Calculations with LDA in VASP gave the formation energy and volume per atom of the 10 crystals of space group C2/m listed here.

```
crystal,formation energy (eV/atom),volume per atom (Å³)
Zr2SiGeO8,-3.0758,10.49
Ir3MoO8,-1.4653,10.56
YScN2,-2.1465,12.50
TaNbV2Se8,-0.6582,19.35
Li2TaNbO6,-2.9357,11.41
Y6ScAlN8,-1.9516,12.92
ZnNiPt2,-0.2621,13.27
Pb2SeS,-0.5675,26.34
FeHgPd2O4,-0.7963,12.44
VMo3N2,-0.7430,11.27
```

At 26.34 Å³, Pb2SeS showed the largest volume per atom of the table. Zr2SiGeO8 showed the smallest volume per atom, at 10.49 Å³. A higher formation energy generally went together with a larger volume per atom. One exception was VMo3N2: its formation energy was higher than that of YScN2 (−0.7430 eV/atom against −2.1465 eV/atom), yet its volume per atom was smaller (11.27 Å³ against 12.50 Å³). Ir3MoO8 also departed from the tendency when compared with Li2TaNbO6. Its formation energy was higher (−1.4653 eV/atom against −2.9357 eV/atom), but its volume per atom was smaller (10.56 Å³ against 11.41 Å³).